This page collects 8 crystals of two elements together with their band gaps, which we calculated with PBEsol using the unnamed code. Unlike the other columns, the mean atomic mass comes straight from the formula rather than from the calculations.

```
crystal,band gap (eV),mean atomic mass (u)
LuZn2 (Imma),0.00,102
NbAs (Imm2),0.00,84
La2S3 (P-3m1),2.11,75
SrO (Pm),3.14,52
MgSe (rock salt),1.78,52
Si9Ge7 (Cm),0.07,48
TiC2 (Fddd),0.00,24
C3N4 (R3m),1.27,13
```

In this table the mean atomic mass and the band gap show no clear relation to each other.